**Calculated Young's modulus and density of crystals that contain hafnium**

What follows is a table of Young's modulus and density for 6 crystals that contain hafnium, computed with the unnamed code at the PBEsol level.

| crystal | structure | Young's modulus (GPa) | density (g/cm³) |
|---|---|---|---|
| Li2HfF6 | P-31m | 93 | 5.14 |
| Hf2Ta3 | C2/m | 115 | 15.70 |
| HfO2 | P4_2/nmc | 187 | 10.63 |
| Hf3VN4 | Pm-3m | 414 | 12.23 |
| Sc2HfN3 | P-3m1 | 430 | 7.66 |
| HfTiNbN3 | P3m1 | 436 | 9.59 |

No clear trend connects the density with the Young's modulus here. The Young's modulus ranges from 93 GPa for Li2HfF6 up to 436 GPa for HfTiNbN3. For the 3 crystals that contain nitrogen, the mean Young's modulus comes to 427 GPa, against 132 GPa for the other entries.